### Values of mean nearest-neighbour distance and work function for a set of films with (001) faces that contain ruthenium

The table lists mean nearest-neighbour distance and work function for 10 films with (001) faces that contain ruthenium. I calculated every value with PBEsol, running GPAW.

| crystal | crystal structure | film | mean nearest-neighbour distance (Å) | work function (eV) |
|---|---|---|---|---|
| RuSi(001) | P2_13 | 9.4 Å | 2.406 | 4.687 |
| Ru2SiGe(001) | P2_1 | 9.5 Å | 2.398 | 4.630 |
| Ni3Ru2(001) | – | 9 Å, Ru at the surface | 2.449 | 5.306 |
| Y5Ru2(001) | C2/c | 3.6 Å | 2.646 | 2.875 |
| Al2Ru(001) | Fddd | 11.0 Å | 2.559 | 4.608 |
| Rh3Ru2(001) | – | 9 Å, Ru at the surface | 2.611 | 5.209 |
| RuAs(001) | Pnma | 9.5 Å | 2.444 | 4.923 |
| NiRuSi2(001) | P2_1 | 9.1 Å | 2.357 | 4.485 |
| TiCuRu(001) | – | 9 Å, Ru at the surface | 2.492 | 4.563 |
| RhRu2(001) | Cmcm | 8.5 Å | 2.574 | 5.220 |

Of all the crystals here, Y5Ru2(001) has the largest mean nearest-neighbour distance (2.646 Å) and NiRuSi2(001) the smallest (2.357 Å). No clear link shows up between the work function and the mean nearest-neighbour distance in this set.